Table of density, transverse speed of sound and shear modulus for crystals of space group Imm2

Listed below are 7 crystals of space group Imm2 with their density, transverse speed of sound and shear modulus, as obtained from PBEsol calculations in the unnamed code.

```
crystal         density (g/cm³)  transverse speed of sound (km/s)  shear modulus (GPa)
Ti3Al3CoIr2Ru3             9.99                               3.7                136.2
NaLi2Lu3Rh3Sb3             9.75                               2.4                 54.3
Ge3Sn3N8                   7.01                               4.1                116.0
YSc2In2N5                  6.43                               4.2                112.2
Cu2GeTe3                   6.16                               2.0                 23.5
Cu2SiTe3                   5.86                               2.1                 25.9
Ga2In3P5                   4.58                               2.9                 38.8
```

A higher density mostly goes with a higher shear modulus in this set. Against the trend, Cu2GeTe3, although its density (6.16 g/cm³) is higher than that of Ga2In3P5 (4.58 g/cm³), has a shear modulus of 23.5 GPa, which is lower than the 38.8 GPa of Ga2In3P5. The density is highest for Ti3Al3CoIr2Ru3 (9.99 g/cm³) and lowest for Ga2In3P5 (4.58 g/cm³).